### Computed formation energy and mean nearest-neighbour distance of crystals that contain titanium

For 10 crystals that contain titanium we calculated the formation energy and mean nearest-neighbour distance with r2SCAN+D3(BJ) in VASP, and the results are gathered in the table below. The mean atomic mass in the table was not calculated but simply worked out from each formula.

\begin{tabular}{lrrr}
\hline
crystal & formation energy (eV/atom) & mean nearest-neighbour distance (Å) & mean atomic mass (u) \\
\hline
TiSn2Se6 (C2/m) & -0.68 & 2.635 & 84 \\
TiMoTe2Se2 (P3m1) & -0.71 & 2.611 & 93 \\
TiTe2 (P6\_3/mmc) & -0.72 & 2.786 & 101 \\
TiPtSe4 (P2/m) & -0.80 & 2.530 & 93 \\
TiNbSe (P4/nmm) & -0.87 & 2.644 & 73 \\
Hf2TiTe6 (P-3m1) & -0.93 & 2.840 & 130 \\
Ti4Te3SeS4 (Pm) & -1.13 & 2.513 & 65 \\
ZrTi3Se8 (P-3m1) & -1.36 & 2.570 & 72 \\
TiNbS4 (P-3m1) & -1.41 & 2.443 & 45 \\
TiBrCl3 (P1) & -1.78 & 2.286 & 47 \\
\hline
\end{tabular}

Sorting the table by mean nearest-neighbour distance shows the mean atomic mass mostly rising with it, so crystals with a larger mean nearest-neighbour distance usually have a higher mean atomic mass. One exception to this is TiNbSe, which has a larger mean nearest-neighbour distance than TiPtSe4 (2.644 Å against 2.530 Å), yet its mean atomic mass of 73 u is lower than the 93 u of TiPtSe4. The largest mean nearest-neighbour distance in the table belongs to Hf2TiTe6 (2.840 Å), and the smallest to TiBrCl3 (2.286 Å).